**Crystals of space group P4/mmm compared by mean nearest-neighbour distance, formation energy and effective hole mass**

We calculate the mean nearest-neighbour distance, formation energy and effective hole mass of 8 crystals of space group P4/mmm. We use PBE and run the calculations in GPAW. The table below shows the results.

```
crystal      mean nearest-neighbour distance (Å)  formation energy (eV/atom)  hole mass (mₑ)
Ba2ZrTiO6                                  2.204                     -3.1648            1.29
Ba2TiPbO6                                  2.208                     -2.3430            1.26
SrSc2HfO6                                  2.140                     -2.8325            1.03
ZrTiPb2O6                                  2.163                     -2.3341            0.46
Ba2Sr2TeSe3                                3.295                     -1.9430            0.42
NaSnBr2Cl                                  3.073                     -1.0784            0.06
RbNaSn2I6                                  3.376                     -0.8826            0.05
RbKSn2I6                                   3.391                     -0.9865            0.04
```

Crystals with a higher formation energy mostly have a larger mean nearest-neighbour distance as well. An exception is SrSc2HfO6 against Ba2ZrTiO6. Its formation energy is higher (-2.8325 eV/atom against -3.1648 eV/atom), yet its mean nearest-neighbour distance is smaller (2.140 Å against 2.204 Å).